## Table of volume per atom, formation energy and density for crystals of space group Imm2

The table lists the volume per atom, formation energy and density of 20 crystals of space group Imm2, calculated with PBEsol in VASP. The mean atomic mass is not a calculated result. It follows from the formula.

```
crystal,volume per atom (Å³),formation energy (eV/atom),density (g/cm³),mean atomic mass (u)
LiNO2,10.069,-0.9927,2.2,13.24
Al4GaN5,10.655,-1.3215,3.9,24.77
MgSc2ZnAl2O8,10.671,-3.0069,4.0,25.83
MgZn2O3,11.845,-1.8899,4.7,33.84
Al3As2N,17.764,-0.5949,3.8,40.80
FeCoS2,11.795,-0.4288,6.3,44.72
Zr4Hf2TiNbO16,12.222,-3.3501,6.3,46.61
BaSr3Ni4O8,14.090,-1.9132,5.6,47.68
Mg7Se6S,25.598,-1.2404,3.1,48.29
Ti2TaAl8W,15.437,-0.2698,6.1,56.37
Be2HgSeS2,18.028,-0.6779,5.6,60.28
TaNb5N6,10.645,-1.3760,9.5,60.79
GaSb2P3,21.226,0.0313,5.3,67.69
ZrHfMoN3,11.520,-1.2818,9.8,67.95
AlBi3O6,14.306,-1.6021,8.7,74.99
In7As2P3N2,22.856,-0.0247,5.6,76.75
Lu2Al2SiGe,19.246,-0.5146,7.3,84.10
ZrHfS,19.268,-1.1354,8.7,100.59
GeBi2Te2S2,28.960,-0.1334,6.6,115.70
Zr2HfTaMo2,18.990,0.1453,10.7,122.30
```

The density ranges from 2.2 g/cm³ for LiNO2 to 10.7 g/cm³ for Zr2HfTaMo2. On the whole, the mean atomic mass is higher where the density is higher. FeCoS2 and GaSb2P3 go against this: FeCoS2 has the higher density (6.3 g/cm³ against 5.3 g/cm³), yet its mean atomic mass is lower (44.72 u against 67.69 u). The heavier atoms of GaSb2P3 would by themselves raise its density, but each occupies 21.226 Å³ against 11.795 Å³ in FeCoS2, and this makes GaSb2P3 the less dense crystal. The tendency also fails for ZrHfMoN3 and GeBi2Te2S2. Although ZrHfMoN3 has the higher density of the two (9.8 g/cm³, against 6.6 g/cm³ for GeBi2Te2S2), its mean atomic mass is lower: 67.95 u as opposed to 115.70 u. The volume per atom of GeBi2Te2S2 is 28.960 Å³, compared with 11.520 Å³ for ZrHfMoN3. This larger volume outweighs its heavier atoms, so GeBi2Te2S2 is the less dense.